Computed density and density of states near the Fermi level for crystals of space group Cmmm

The table below gives calculated values of the density and density of states near the Fermi level for 10 crystals of space group Cmmm. All calculations used revTPSS as implemented in VASP.

| crystal | density (g/cm³) | DOS within 0.2 eV of the Fermi level (states/eV per atom) |
|---|---|---|
| CaGe2 | 4.47 | 0.40 |
| NbAl | 6.03 | 0.44 |
| AlMo | 6.78 | 0.55 |
| TaAl | 10.53 | 0.37 |
| AlW | 11.57 | 0.44 |
| Ti3TaW4 | 13.80 | 1.13 |
| WMo | 14.82 | 0.52 |
| TaNb3W4 | 14.98 | 0.67 |
| TaW4Mo3 | 15.86 | 0.45 |
| PtIr | 21.71 | 1.16 |

Of all entries, PtIr has the highest density of states near the Fermi level (1.16 states/eV per atom) and TaAl the lowest (0.37 states/eV per atom). Across the table, density and density of states near the Fermi level broadly rise together. Exceptions do occur. TaW4Mo3 has a higher density than Ti3TaW4 (15.86 g/cm³ against 13.80 g/cm³), yet its density of states near the Fermi level is lower (0.45 states/eV per atom against 1.13 states/eV per atom). Likewise, TaAl shows a higher density than NbAl (10.53 g/cm³ and 6.03 g/cm³, respectively) but a density of states near the Fermi level that is lower (0.37 states/eV per atom against 0.44 states/eV per atom). The 4 crystals that contain aluminium have a mean density of states near the Fermi level of 0.45 states/eV per atom, compared with 0.72 states/eV per atom for the rest.